**Crystals that contain tungsten, calculated formation energy and volume per atom**

This page collects calculated formation energy and volume per atom for 14 crystals that contain tungsten. The calculations used PET-OMAD-S in UPET 0.3.1.

```
crystal           formation energy (eV/atom)  volume per atom (Å³)
Na7W (Pm-3)                           0.8967                 27.94
NaW7 (P-4m2)                          0.6301                 15.99
W7Mo (Pm-3)                           0.1151                 15.89
W2Mo5 (C2/m)                         -0.0024                 15.45
ZrNbW (Imma)                         -0.0266                 18.84
Ta2NbAl2W3 (C2)                      -0.1001                 16.07
TaAl6W (C2/m)                        -0.2240                 15.17
HfW5CN5 (P3m1)                       -0.2533                 10.51
Ta2PtW (Ama2)                        -0.2968                 16.41
Ta3W2Si2C3 (R3m)                     -0.3125                 12.77
VWSi3Ge (Amm2)                       -0.3917                 13.37
TiRh2W (P4/mmm)                      -0.4124                 14.37
TaNbW2Si8 (Cmm2)                     -0.4811                 13.88
TiW2CN2 (Amm2)                       -0.6130                 10.02
```

Where the formation energy is higher, the volume per atom is usually larger too. W2Mo5 breaks the pattern when set beside Ta2PtW. Its formation energy is higher (-0.0024 eV/atom against -0.2968 eV/atom). Its volume per atom, however, is smaller (15.45 Å³ against 16.41 Å³). The mean formation energy is -0.3951 eV/atom for the 3 crystals that contain silicon. It is -0.0261 eV/atom for all other entries. These results say nothing about whether each crystal can actually be made. Some are known only from calculations.